### Calculated band gap and formation energy of crystals of space group C2/m that contain germanium

For 16 crystals of space group C2/m that contain germanium, the table reports band gap and formation energy as obtained from calculations with LDA. These calculations were carried out in CP2K.

```
crystal       band gap (eV)  formation energy (eV/atom)
Ge7TeSe6                0.0                       -0.18
Ge3SnO8                 1.6                       -1.93
Ga3Ge                   0.0                        0.10
Sc4GeO8                 3.5                       -3.39
SiGe2Sn3N6              0.0                       -0.22
SiGe4                   0.5                        0.01
Mg2Zn2SiGeS8            0.0                       -0.79
Ga4GeO8                 2.3                       -2.09
CoGe                    0.0                       -0.24
Ge3Sb2Te3Se3            0.0                       -0.08
SiGe2SnO8               2.0                       -2.18
Zn3Si2GeN6              1.6                       -0.52
Mg3SiGe2N6              2.9                       -0.86
Cd3SiGe2N6              0.8                       -0.11
GeSnBi4Te8              0.3                       -0.19
Al4GeO8                 4.1                       -3.03
```

At 0.10 eV/atom, the formation energy of Ga3Ge is the highest in the set. At -3.39 eV/atom, that of Sc4GeO8 is the lowest. Where the formation energy is higher, the band gap is usually smaller. The trend does not hold for Cd3SiGe2N6 relative to Mg2Zn2SiGeS8. The formation energy is higher for Cd3SiGe2N6 (-0.11 eV/atom) than for Mg2Zn2SiGeS8 (-0.79 eV/atom). The band gap of Cd3SiGe2N6 (0.8 eV) is nonetheless larger than that of Mg2Zn2SiGeS8 (0.0 eV).